Listed below are volume per atom and density of 10 crystals that contain copper. All values were calculated with EAM using LAMMPS 22 Jul 2025.

\begin{tabular}{lrrr}
\hline
crystal & structure & volume per atom (Å³) & density (g/cm³) \\
\hline
Co5Cu3 & P-6m2 & 11.437 & 8.8 \\
Cu2AgPd & P4/mmm & 14.122 & 10.0 \\
Co3Ni3Cu2 & P-4m2 & 11.204 & 8.9 \\
CuW3 & P2/m & 15.400 & 16.6 \\
NiCu3Pt & P3m1 & 13.037 & 11.3 \\
TaCoCu & Imma & 13.163 & 12.8 \\
Cu2AgAu & P3m1 & 14.762 & 12.1 \\
CuAu2Pt3 & C2/m & 14.912 & 19.4 \\
AlNiCu2Ag & Pm & 13.994 & 7.6 \\
NiCu3 & R-3m & 11.596 & 8.9 \\
\hline
\end{tabular}

The volume per atom is largest for CuW3 and smallest for Co3Ni3Cu2. A higher density tends to go with a larger volume per atom, though not without exceptions. The tendency fails for Co3Ni3Cu2 and AlNiCu2Ag: density 8.9 g/cm³ against 7.6 g/cm³, volume per atom 11.204 Å³ against 13.994 Å³. The crystal with the higher density, Co3Ni3Cu2, has the smaller volume per atom. The tendency likewise fails for TaCoCu against Cu2AgPd: a higher density (12.8 g/cm³ against 10.0 g/cm³) goes with a smaller volume per atom (13.163 Å³ against 14.122 Å³). Density is the mean atomic mass divided by the volume per atom. With mass in u and volume in Å³, multiplying by 1.6605 gives g/cm³. The 3 crystals that contain cobalt have a mean volume per atom of 11.935 Å³, the others one of 13.975 Å³.